Lattice parameter c and formation energy for a set of crystals of space group I2_12_12_1 that contain nitrogen

For 6 crystals of space group I2_12_12_1 that contain nitrogen, the lattice parameter c and formation energy below were calculated with SevenNet-l3i5 in SevenNet. Only the mean atomic mass is taken from the formula. The calculations do not supply it.

| crystal | c (Å) | mean atomic mass (u) | formation energy (eV/atom) |
|---|---|---|---|
| GaInAsN | 10.70 | 68.37 | -0.0500 |
| LaZrNO2 | 8.26 | 55.23 | -2.7408 |
| LaHfNO2 | 8.13 | 72.68 | -2.8771 |
| LaTiNO2 | 7.83 | 46.56 | -2.7282 |
| LaGeNO2 | 7.78 | 51.51 | -1.8147 |
| SiGeSnN4 | 7.05 | 39.35 | -0.2446 |

Of these, GaInAsN has the largest lattice parameter c (10.70 Å) and SiGeSnN4 the smallest lattice parameter c (7.05 Å). As a tendency, the lattice parameter c is larger where the mean atomic mass is higher. Compare LaHfNO2 and GaInAsN: LaHfNO2 has the higher mean atomic mass (72.68 u, 68.37 u), but the smaller lattice parameter c (8.13 Å, 10.70 Å). Across LaTiNO2 7.83 Å, LaZrNO2 8.26 Å, LaHfNO2 8.13 Å, where one element moves down its group, the lattice parameter c shows no steady trend.